The table covers 10 films that contain selenium. Its columns give the ionisation energy and band gap. Every value comes from a calculation with LDA in SIESTA.

| crystal | crystal structure | film | ionisation energy (eV) | band gap (eV) |
|---|---|---|---|---|
| Mg4Se3S(11-20) | R3m | 6.2 Å | 6.0 | 2.700 |
| MgZnSeS(11-20) | P3m1 | 16.1 Å | 6.0 | 2.363 |
| MgZnSe2(10-10) | P6_3mc | 7.2 Å | 6.1 | 2.035 |
| Zn2CdSe3(11-20) | P3m1 | 6.1 Å | 5.9 | 1.993 |
| HgSe(110) | zinc blende | 4.3 Å | 5.5 | 1.504 |
| InCuSe2(110) | I-42d | 4.1 Å | 5.5 | 1.273 |
| GaCuSe2(110) | I-42d | 7.9 Å | 5.3 | 1.257 |
| Bi2SeO2(101) | I4/mmm | 11.1 Å | 4.7 | 1.209 |
| Pb2SeS(110) | P4/mmm | 8.9 Å | 4.4 | 0.609 |
| MgPbTeSe(11-20) | R3m | 6.4 Å | 4.6 | 0.444 |

The ionisation energy is highest for MgZnSe2(10-10) and lowest for Pb2SeS(110). The values are 6.1 eV and 4.4 eV. Where the band gap is larger, the ionisation energy is mostly higher too. Check Mg4Se3S(11-20) and MgZnSe2(10-10) for yourself. Mg4Se3S(11-20) has the larger band gap (2.700 eV, against 2.035 eV for MgZnSe2(10-10)), yet its ionisation energy (6.0 eV) is lower than that of MgZnSe2(10-10) (6.1 eV). 3 crystals in the table contain zinc. Their mean ionisation energy is 6.0 eV. The others average 5.1 eV.